Volume per atom, lattice parameter b, formation energy and density for a set of crystals of space group P2_1 that contain antimony

The table below lists the volume per atom, lattice parameter b, formation energy and density of 7 crystals of space group P2_1 that contain antimony, as calculated with PBEsol in VASP 6.6.1.

| crystal | volume per atom (Å³) | b (Å) | formation energy (eV/atom) | density (g/cm³) |
|---|---|---|---|---|
| Ni2Sb2PCl | 17.44 | 5.864 | −0.29 | 6.78 |
| Pd2Sb2PCl | 19.99 | 6.170 | −0.38 | 7.24 |
| Pd2Sb2TeSe | 22.14 | 6.432 | −0.41 | 8.29 |
| InNi2Sb | 16.13 | 5.095 | −0.05 | 9.11 |
| Pt2Sb2PCl | 20.13 | 6.121 | −0.41 | 9.63 |
| InCo2Sb | 15.11 | 4.923 | 0.06 | 9.74 |
| Pt2Bi3Sb | 24.59 | 6.659 | −0.30 | 12.82 |

Of all entries, the volume per atom is largest for Pt2Bi3Sb and smallest for InCo2Sb, the values being 24.59 Å³ and 15.11 Å³ respectively. In general, a larger volume per atom goes together with a larger lattice parameter b in this set, although the relation is not strict. One departure from this pattern concerns Pt2Sb2PCl and Pd2Sb2PCl. The volume per atom of Pt2Sb2PCl is larger (20.13 Å³ against 19.99 Å³), while its lattice parameter b is smaller (6.121 Å against 6.170 Å). Going down the group in the series Ni2Sb2PCl 17.44 Å³, Pd2Sb2PCl 19.99 Å³, Pt2Sb2PCl 20.13 Å³, the volume per atom rises at each step.